The maximum zone-centre phonon frequency without LO shift, volume per atom and Young's modulus of crystals of space group C2/m that contain nitrogen as calculated

I used the unnamed code with PBEsol to calculate the maximum zone-centre phonon frequency without LO shift, volume per atom and Young's modulus of 13 crystals of space group C2/m that contain nitrogen. The table collects the results. These results say nothing about whether each crystal can be made. Some of the crystals have so far been described only on paper.

```
crystal     max. phonon at Γ, no LO shift (cm⁻¹)  volume per atom (Å³)  Young's modulus (GPa)
Si3Ge2SnN8                                   860                 9.638                    451
Mg2TaN3                                      713                10.336                    344
YAlN2                                        711                12.100                    234
Sc7AlN8                                      670                10.819                    389
Sc6AlN7                                      667                10.771                    388
Sc4AlN5                                      652                10.621                    385
Y3Sc2AlN6                                    623                12.390                    305
HfMo2N3                                      605                10.384                    519
Y3Sc2GaN6                                    604                12.573                    270
Y6ScAlN8                                     599                13.199                    284
Y6AlGaN8                                     593                12.933                    227
Y3Sc2InN6                                    588                13.039                    291
Y2ScInN4                                     569                13.071                    271
```

In this table the highest maximum zone-centre phonon frequency without LO shift belongs to Si3Ge2SnN8, with 860 cm⁻¹, and the lowest maximum zone-centre phonon frequency without LO shift to Y2ScInN4, with 569 cm⁻¹. I find that a larger volume per atom usually goes with a lower maximum zone-centre phonon frequency without LO shift here. One deviation concerns YAlN2 and HfMo2N3: with 12.100 Å³ against 10.384 Å³, YAlN2 has the larger volume per atom, yet its maximum zone-centre phonon frequency without LO shift, 711 cm⁻¹, is higher than the 605 cm⁻¹ of HfMo2N3. The 7 crystals that contain yttrium have a mean maximum zone-centre phonon frequency without LO shift of 612 cm⁻¹, the others one of 694 cm⁻¹. In the series Y3Sc2AlN6 623 cm⁻¹, Y3Sc2GaN6 604 cm⁻¹, Y3Sc2InN6 588 cm⁻¹, only one element changes, and the maximum zone-centre phonon frequency without LO shift decreases at every step.